**Values of mean nearest-neighbour distance and band gap for a set of crystals of space group Cm that contain selenium**

Below are the mean nearest-neighbour distance and band gap of 9 crystals of space group Cm that contain selenium. None of these numbers comes from experiment. They were all calculated in the unnamed code at the r2SCAN+D3(BJ) level.

```
crystal,mean nearest-neighbour distance (Å),band gap (eV)
Bi3SbTe2Se4,2.9218,0.5
Sb4TeSe5,2.8305,0.3
WMo2Te3Se3,2.5933,0.9
Nb3ReSe8,2.5563,0.0
Zr3TiSe4S4,2.5518,0.5
Ga3Tl3TeSe5,2.5083,0.5
Al2GaTl3TeSe5,2.5030,1.0
AlInSe2,2.4855,1.9
NbSnSeS3,2.4758,0.0
```

In this set, Bi3SbTe2Se4 has the largest mean nearest-neighbour distance: 2.9218 Å. NbSnSeS3 lies at the other end, with 2.4758 Å. In this table, knowing the mean nearest-neighbour distance of a crystal tells you little about its band gap. The two are not clearly linked. Take Al2GaTl3TeSe5 and AlInSe2. By mean nearest-neighbour distance they are almost twins, at 2.5030 Å and 2.4855 Å. By band gap they differ clearly, at 1.0 eV and 1.9 eV.